For 6 crystals of space group I4mm that contain nitrogen, the table gives the density and lattice parameter a. These are calculated values, obtained with PET-MAD-S 1.6+D3(BJ) in UPET 0.3.1. The mean atomic mass is not a calculated result. It follows directly from the chemical formula.

```
crystal,density (g/cm³),a (Å),mean atomic mass (u)
Sc4Al2GaN7,4.7,3.083,28.7
YScAlN3,4.8,3.243,33.8
Sc3AlInN5,5.3,3.143,34.7
ScAlGaN3,5.3,3.027,30.6
ScAlInN3,5.9,3.141,38.1
YScInN3,6.3,3.322,48.5
```

The density spans a range from 4.7 g/cm³ for Sc4Al2GaN7 up to 6.3 g/cm³ for YScInN3, which mark the lowest and highest values in the set. Crystals with a higher mean atomic mass tend to have a higher density as well, though the trend has exceptions.

There are exceptions, YScAlN3 among them. Its mean atomic mass (33.8 u) is higher than that of ScAlGaN3 (30.6 u), while its density (4.8 g/cm³) is lower than that of ScAlGaN3 (5.3 g/cm³). The volume per atom of YScAlN3 is 11.674 Å³, that of ScAlGaN3 only 9.617 Å³. This is why YScAlN3 ends up less dense although its atoms are heavier, since density is mass per atom over volume per atom. For the 3 entries that contain indium, the density averages 5.8 g/cm³. For all other entries the average is 4.9 g/cm³.